Table of band gap, effective electron mass and effective hole mass: crystals that contain indium

Each of the 7 crystals that contain indium below was calculated with PBEsol in VASP, and the table gives the resulting band gap, effective electron mass and effective hole mass.

```
crystal,structure,band gap (eV),electron mass (mₑ),hole mass (mₑ)
AlIn2As2P,Pm,0.40,0.040,0.1
Al3GaIn2SbAs5,Cm,0.49,0.050,0.1
Y3Sc2InN6,Pm,0.50,0.239,0.4
Al5InSb5As,Pm,0.67,0.082,0.1
Al3Ga2In3N8,Pm,1.11,0.168,0.4
K2GaInSe4,I-42m,1.91,0.217,0.8
YAl2InO6,P-3m1,2.62,0.400,1.6
```

As a tendency, the crystals with the larger effective hole masses are also those with the larger effective electron masses, with some exceptions. K2GaInSe4 and Y3Sc2InN6 go the other way. Although the effective hole mass of K2GaInSe4 is larger (0.8 mₑ versus 0.4 mₑ), its effective electron mass of 0.217 mₑ is smaller than the 0.239 mₑ found for Y3Sc2InN6.